## Computed volume per atom and density for a set of crystals of space group I-4

For 16 crystals of space group I-4, the volume per atom and density were calculated with PET-MAD-S 1.6 in UPET, and the table gathers the results. The mean atomic mass is not a calculated result. It follows directly from the chemical formula.

| crystal | mean atomic mass (u) | volume per atom (Å³) | density (g/cm³) |
|---|---|---|---|
| ZrHfSiGeO8 | 41.5 | 10.085 | 6.8 |
| BPO4 | 17.6 | 10.570 | 2.8 |
| Cu2GePbSe4 | 90.4 | 25.363 | 5.9 |
| NaLiGa2S4 | 37.2 | 21.709 | 2.8 |
| Mg2AlAgS4 | 39.0 | 21.989 | 2.9 |
| Cu2AgAsS4 | 54.8 | 19.585 | 4.6 |
| Zn2GaPN4 | 35.9 | 10.590 | 5.6 |
| ZnBePb2As4 | 98.6 | 24.977 | 6.6 |
| HfSi4C5 | 35.1 | 11.277 | 5.2 |
| Al2CdTe4 | 96.7 | 32.924 | 4.9 |
| Zn2SiSnN4 | 41.7 | 11.776 | 5.9 |
| SrLa4HgSe8 | 105.4 | 27.213 | 6.4 |
| AlPO4 | 20.3 | 15.473 | 2.2 |
| Al2CdS4 | 42.1 | 22.721 | 3.1 |
| GaInCu2Te4 | 102.8 | 28.829 | 5.9 |
| Al2CdSe4 | 68.9 | 25.993 | 4.4 |

- In most rows, mean atomic mass and volume per atom move together: a higher mean atomic mass usually comes with a larger volume per atom.
- One pair that goes against it is ZrHfSiGeO8 and AlPO4. Although ZrHfSiGeO8 has the higher mean atomic mass, 41.5 u compared with 20.3 u, its volume per atom of 10.085 Å³ is smaller than the 15.473 Å³ of AlPO4.
- Among the 3 crystals that contain silicon, the mean volume per atom is 11.046 Å³, compared with 22.149 Å³ among the others.
- Down a group, the volume per atom grows at each step in this series: Al2CdS4 22.721 Å³, Al2CdSe4 25.993 Å³, Al2CdTe4 32.924 Å³.